Debye temperature and volume per atom of crystals of four elements

For 12 crystals of four elements, the Debye temperature and volume per atom were computed at the PET-OMAD-S level with UPET. The results are collected in the table.

| crystal | structure | elastic Debye temperature (K) | volume per atom (Å³) |
|---|---|---|---|
| Sc3AlGaN5 | Cmcm | 856.11 | 10.366 |
| K2TaAsO6 | Fm-3m | 677.28 | 11.525 |
| Ti2WCN2 | Imm2 | 653.72 | 9.685 |
| Si3GeSnC3 | C2 | 623.53 | 13.756 |
| Al2Ga3InN6 | Cm | 603.82 | 11.691 |
| Ba2TaGaO6 | P4/mmm | 491.81 | 13.157 |
| Si4Ge4SnC | R3m | 349.00 | 20.092 |
| MgSc2AlAg4 | P4/nmm | 271.19 | 17.800 |
| Ba2CaBiN | P4/mmm | 238.71 | 29.931 |
| Cd4TeSe2S | C2/m | 236.41 | 22.898 |
| Sc2BiSbS4 | C2 | 224.80 | 23.364 |
| InTlCu2Se4 | I-4 | 197.16 | 24.593 |

Crystals with a larger volume per atom tend to have a lower Debye temperature. This tendency is not followed by Ba2CaBiN and Sc2BiSbS4. Although Ba2CaBiN has the larger volume per atom (29.931 Å³ against 23.364 Å³), its Debye temperature is higher (238.71 K against 224.80 K). The 3 crystals that contain gallium have a mean volume per atom of 11.738 Å³, the others one of 19.294 Å³. The volume per atom ranges from 9.685 Å³ for Ti2WCN2 to 29.931 Å³ for Ba2CaBiN.